The bulk modulus, volume per atom, shear modulus and longitudinal speed of sound of crystals of four elements from calculation

Below are the bulk modulus, volume per atom, shear modulus and longitudinal speed of sound of 12 crystals of four elements, obtained from SevenNet-0 calculations in SevenNet.

| crystal | bulk modulus (GPa) | volume per atom (Å³) | shear modulus (GPa) | longitudinal speed of sound (km/s) |
|---|---|---|---|---|
| Ta2IrRuO8 (Cmmm) | 225.51 | 11.5 | 63.7 | 5.73 |
| TaWMo2P4 (Cm) | 216.44 | 14.9 | 62.2 | 5.62 |
| ZrTi2NiSi4 (Pm) | 124.40 | 15.8 | 44.3 | 6.24 |
| ZrHfW2Mo2 (Imm2) | 205.11 | 18.5 | 41.8 | 4.59 |
| NiCu7Ag2Pt2 (Pmmm) | 144.79 | 13.3 | 41.3 | 4.17 |
| Al2BBiO6 (C2) | 82.48 | 12.2 | 37.4 | 5.13 |
| Ba3SrCa2O6 (P-62m) | 73.89 | 18.5 | 29.3 | 4.72 |
| MnZnCo2F8 (Pm) | 83.92 | 12.6 | 25.9 | 5.26 |
| KAuSeO6 (P312) | 51.70 | 15.8 | 19.5 | 4.02 |
| La2SnPbO2 (P4mm) | 51.75 | 24.5 | 15.5 | 3.17 |
| Cs3Mg3Br5Cl4 (P-1) | 17.55 | 31.5 | 8.1 | 2.82 |
| CsRbGeF6 (F-43m) | 15.02 | 20.2 | 5.8 | 2.48 |

Among these crystals, the volume per atom is largest for Cs3Mg3Br5Cl4 (31.5 Å³) and smallest for Ta2IrRuO8 (11.5 Å³). Crystals with a larger volume per atom tend to have a lower longitudinal speed of sound. One departure from this trend concerns ZrTi2NiSi4 and Al2BBiO6. Although the volume per atom of ZrTi2NiSi4 is larger (15.8 Å³ versus 12.2 Å³), its longitudinal speed of sound is higher (6.24 km/s versus 5.13 km/s).